### Worked example: ionisation energy and minimum direct gap of films that contain niobium

For this exercise we calculated the ionisation energy and minimum direct gap of 9 films that contain niobium with HSE06@PBE, using GPAW, and collected the results in the table. Before the calculations, all structures were relaxed with a different method, LDA.

| crystal | crystal structure | film | ionisation energy (eV) | minimum direct gap (eV) |
|---|---|---|---|---|
| Li2NbBiO6(11-20) | R-3 | 10.3 Å | 8.366 | 2.6 |
| NbAlO4(010) | Cmmm | 12.9 Å | 8.241 | 3.6 |
| KLiNb2O6(0001) | – | 9 Å, K at the surface | 4.513 | 4.2 |
| TaNbO5(100) | Pmn2_1 | 9.5 Å | 7.284 | 4.2 |
| NaNbO3(11-20) | R3c | 10.8 Å | 7.716 | 4.6 |
| NbBO4(110) | I4_1/amd | 8.7 Å | 9.076 | 4.9 |
| LiNb2HO6(0001) | – | 9 Å, H at the surface | 9.053 | 5.4 |
| LiNbO3(11-20) | R3c | 5.1 Å | 7.788 | 5.5 |
| NaLiNb2O6(0001) | – | 9 Å, Na at the surface | 6.023 | 5.7 |

The minimum direct gap is largest for NaLiNb2O6(0001), at 5.7 eV, and smallest for Li2NbBiO6(11-20), at 2.6 eV. The minimum direct gap does not follow the ionisation energy in any recognisable way in this set.